# Mean nearest-neighbour distance and minimum direct gap of films with (100) faces: calculated values

The table lists the mean nearest-neighbour distance and minimum direct gap of 15 films with (100) faces, calculated with r2SCAN in the unnamed code.

```
crystal          crystal structure    film  mean nearest-neighbour distance (Å)  minimum direct gap (eV)
SiO2(100)                   rutile   8.4 Å                                1.727                      5.6
Ag2GeO3(100)                  Pmmn   6.1 Å                                1.878                      0.6
HfO2(100)                 P4_2/nmc   8.9 Å                                2.050                      3.8
YScInN3(100)                  Imm2  10.0 Å                                2.161                      0.2
Cu2GeS3(100)                  Imm2   7.5 Å                                2.212                      0.3
Ga3As2P(100)                  Imm2   5.9 Å                                2.378                      1.1
Ag2HgGeSe4(100)              I-42m   8.8 Å                                2.446                      0.7
Mg2ZnCdSe4(100)              I-42m  11.8 Å                                2.447                      0.9
Zn4TeSe2S(100)               I-42m   5.7 Å                                2.453                      2.5
Ga2InAs3(100)                I-4m2   6.2 Å                                2.492                      1.1
Ga2In3As5(100)                Imm2   6.3 Å                                2.518                      0.9
KAgSb2S4(100)                   C2   6.8 Å                                2.533                      1.9
Cd5Se4S(100)                  Imm2   6.5 Å                                2.564                      1.9
Al2CuAgTe4(100)              I-42m  12.1 Å                                2.571                      1.0
Cd4HgTe4Se(100)               Imm2   4.5 Å                                2.699                      2.1
```

Of the crystals listed, Cd4HgTe4Se(100) had the largest mean nearest-neighbour distance (2.699 Å) and SiO2(100) the smallest (1.727 Å). The values gave no indication of a clear link between the mean nearest-neighbour distance and the minimum direct gap.